For 10 crystals that contain gallium, we calculated bulk modulus and Young's modulus with MACE-MPA-0 as implemented in MACE 0.3.16, and the results are collected below.

| crystal | structure | bulk modulus (GPa) | Young's modulus (GPa) |
|---|---|---|---|
| GaRu2P | P2_1 | 166.0 | 195.8 |
| Ga2Ru | Fddd | 162.4 | 205.8 |
| AlGaCu2O4 | P-31m | 147.8 | 163.8 |
| Nb2AlGa5 | Cmmm | 146.2 | 235.4 |
| ZrTi3Al3Ga | Pm | 116.9 | 163.9 |
| ScNbAlGaSb2 | Cm | 87.9 | 100.5 |
| Ba6AlGaO10 | I-42m | 64.8 | 52.3 |
| Al2GaInSbAs3 | Amm2 | 59.7 | 71.1 |
| GaIn3Sb2As2 | P3m1 | 44.9 | 52.0 |
| Mg2GaCuTe4 | I-42m | 41.2 | 42.2 |

The Young's modulus runs from 42.2 GPa for Mg2GaCuTe4 up to 235.4 GPa for Nb2AlGa5. As a rule, crystals with a higher bulk modulus here also have a higher Young's modulus, though not every pair follows it. Look at GaRu2P and Nb2AlGa5 to see that the rule is not strict: GaRu2P has a higher bulk modulus (166.0 GPa against 146.2 GPa), but a lower Young's modulus (195.8 GPa against 235.4 GPa). Taking the 3 crystals that contain antimony on their own gives a mean Young's modulus of 74.5 GPa, against 151.3 GPa for the others.